The table below lists the Drude plasma energy, product of resistivity and mean free path, Fermi velocity and volume per atom of 9 elemental crystals, all calculated with rVV10 in VASP.

```
crystal   Drude plasma energy (eV)  resistivity × mean free path (×10⁻¹⁶ Ω m²)  mean Fermi velocity (×10⁵ m/s)  volume per atom (Å³)
Tc (fcc)                      10.0                                        3.60                            6.50                  14.9
Ir (fcc)                      10.0                                        3.84                            7.30                  15.1
Rh (fcc)                       9.6                                        3.34                            5.63                  14.5
Re (fcc)                       9.1                                        4.76                            7.03                  15.4
Au (fcc)                       8.6                                        8.85                           13.06                  18.7
Fe (fcc)                       7.5                                        3.84                            3.76                  10.7
W (bcc)                        7.2                                        8.92                            7.79                  16.5
Li (fcc)                       6.7                                        9.21                            7.91                  19.6
Na (bcc)                       6.2                                       13.55                           10.91                  34.7
```

- Of all the crystals listed, Au has the highest Fermi velocity (13.06 ×10⁵ m/s) and Fe the lowest Fermi velocity (3.76 ×10⁵ m/s).
- As a rule, though not without exceptions, the Fermi velocity is higher where the volume per atom is larger.
- One pair that goes against it is Re and Ir. Although Re has the larger volume per atom, 15.4 Å³ compared with 15.1 Å³, its Fermi velocity of 7.03 ×10⁵ m/s is lower than the 7.30 ×10⁵ m/s of Ir.